This table holds band gap, work function and surface energy for 8 films that contain sulfur. The calculations used r2SCAN as implemented in GPAW 26.7.0.

<table>
<tr><th>crystal</th><th>crystal structure</th><th>film</th><th>band gap (eV)</th><th>work function (eV)</th><th>surface energy (J/m²)</th></tr>
<tr><td>CuAsS(010)</td><td>Pnma</td><td>3.8 Å</td><td>0.00</td><td>5.1</td><td>0.41</td></tr>
<tr><td>NiS(11-20)</td><td>NiAs type</td><td>8.5 Å</td><td>0.00</td><td>5.1</td><td>0.55</td></tr>
<tr><td>YS(001)</td><td>rock salt</td><td>5.5 Å</td><td>0.00</td><td>2.6</td><td>0.61</td></tr>
<tr><td>Pb2SeS(11-20)</td><td>R-3m</td><td>6.5 Å</td><td>0.00</td><td>4.4</td><td>0.61</td></tr>
<tr><td>CuSiAsS(11-20)</td><td>R3m</td><td>5.6 Å</td><td>0.00</td><td>5.4</td><td>0.67</td></tr>
<tr><td>PtS(101)</td><td>P4_2/mmc</td><td>6.0 Å</td><td>0.00</td><td>5.8</td><td>0.89</td></tr>
<tr><td>Pd4S(100)</td><td>P-42_1c</td><td>7.7 Å</td><td>0.00</td><td>4.9</td><td>1.33</td></tr>
<tr><td>OsS2(100)</td><td>Pnnm</td><td>13.5 Å</td><td>0.00</td><td>4.9</td><td>2.22</td></tr>
</table>

Of all crystals here, OsS2(100) has the highest surface energy (2.22 J/m²) and CuAsS(010) the lowest surface energy (0.41 J/m²). The work function and the surface energy show no clear relation in this table.